Crystals of space group C2/m: formation energy, volume per atom and band gap

We now look at 7 crystals of space group C2/m. Their formation energy, volume per atom and band gap, as given below, come from MS-PBEl calculations carried out in VASP.

```
crystal     formation energy (eV/atom)  volume per atom (Å³)  band gap (eV)
Sr2AgAuO4                       -1.494                 16.20          1.665
AlGa2Cu3O6                      -1.505                 10.84          1.269
Ta2Se5                          -0.364                 35.91          0.000
AlGa2Ag3O6                      -1.426                 11.91          0.993
MgVO2                           -2.327                  9.81          1.183
Sr2CuAuO4                       -1.542                 15.62          1.444
MgVSe2                          -1.022                 19.94          1.147
```

Ta2Se5 has the largest volume per atom of the table, 35.91 Å³. At the other end is MgVO2, with 9.81 Å³. There is a general tendency for the volume per atom to be larger in crystals whose formation energy is higher. Not every pair follows this. Although AlGa2Cu3O6 has a higher formation energy than Sr2CuAuO4 (-1.505 eV/atom against -1.542 eV/atom), its volume per atom is smaller (10.84 Å³ against 15.62 Å³).